### Computed ionisation energy and minimum direct gap for films that contain rubidium

Using Quantum ESPRESSO, the ionisation energy and minimum direct gap were calculated at the PBEsol level for 9 films that contain rubidium, and the values are summarised in the following table.

```
crystal        crystal structure    film  ionisation energy (eV)  minimum direct gap (eV)
RbLiF2(001)                 C2/c   7.7 Å                    6.08                     5.20
RbK2Cl3(110)              I4/mmm   6.3 Å                    6.14                     4.89
Rb2K3Cl5(010)               C2/m  10.7 Å                    5.52                     4.32
Rb3I2Br(110)              P4/mmm  12.1 Å                    5.10                     3.35
CsRbSe(100)               P4/nmm   5.7 Å                    3.04                     1.64
RbAuO(110)                I4/mmm  20.9 Å                    3.29                     1.46
Rb2S(010)                   Pnma   5.0 Å                    2.25                     1.35
RbAuO2(100)                 Cmcm   7.1 Å                    3.74                     1.07
RbYCdAs2(010)             Cmc2_1   7.5 Å                    3.43                     0.50
```

The ionisation energy and the minimum direct gap broadly increase together across the table. The comparison of RbAuO2(100) with CsRbSe(100) runs counter to this trend. Although RbAuO2(100) has the higher ionisation energy of the two (3.74 eV against 3.04 eV), its minimum direct gap is smaller (1.07 eV against 1.64 eV). The largest minimum direct gap in the table is that of RbLiF2(001) (5.20 eV), and the smallest is that of RbYCdAs2(010) (0.50 eV).